### Densities of states near the Fermi level of crystals that contain magnesium

Using r2SCAN in VASP 6.6.1, we computed the densities of states near the Fermi level of 9 crystals that contain magnesium. The table summarizes what came out. Structural relaxation was done separately, with PBEsol, ahead of the calculations reported here. The mean atomic mass is listed for reference only. It is taken from the formula and was not calculated.

| crystal | structure | DOS within 0.2 eV of the Fermi level (states/eV per atom) | mean atomic mass (u) |
|---|---|---|---|
| Mg3Ni4Si3 | Pm | 0.25 | 39.19 |
| LaLuMgGe2 | Cmmm | 0.25 | 96.69 |
| Mg4CuSe5 | I4/mmm | 0.31 | 55.56 |
| LiMg7 | P-6m2 | 0.33 | 22.13 |
| Mg2Bi | Amm2 | 0.36 | 85.86 |
| MgZnNi | Imma | 0.41 | 49.46 |
| Mg2Fe3Co3C2 | P4mm | 0.69 | 41.70 |
| La2MgNi2 | P4/mbm | 0.73 | 83.90 |
| Sr5Mg | R32 | 1.11 | 77.07 |

The density of states near the Fermi level and the mean atomic mass of these crystals do not follow each other in any clear way.